We calculated the density, volume per atom and basal-plane lattice thermal conductivity at 300 K of 6 crystals of space group R3m with PET-OMat-S+D3(BJ). The calculations were run in UPET, and the results are collected in the table below. Unlike the other columns, the mean atomic mass was not calculated but simply taken from the formula.

```
crystal  mean atomic mass (u)  density (g/cm³)  volume per atom (Å³)  basal-plane lattice thermal conductivity at 300 K (W/(m K))
WSe2                    113.9             9.47                  20.0                                                         53.7
Zn2BeS3                  39.3             3.71                  17.6                                                         23.1
CdS                      72.2             4.76                  25.2                                                         10.4
InSe                     96.9             5.49                  29.3                                                          9.3
WTeSe                   130.1             9.75                  22.2                                                         28.3
GaAlN2                   31.2             4.72                  11.0                                                        171.3
```

Broadly, the basal-plane lattice thermal conductivity at 300 K moves against the volume per atom: a larger volume per atom mostly goes with a lower basal-plane lattice thermal conductivity at 300 K. One exception is WSe2. Its volume per atom is larger than that of Zn2BeS3 (20.0 Å³ against 17.6 Å³), yet its basal-plane lattice thermal conductivity at 300 K is higher (53.7 W/(m K) against 23.1 W/(m K)). The basal-plane lattice thermal conductivity at 300 K ranges from 9.3 W/(m K) for InSe to 171.3 W/(m K) for GaAlN2.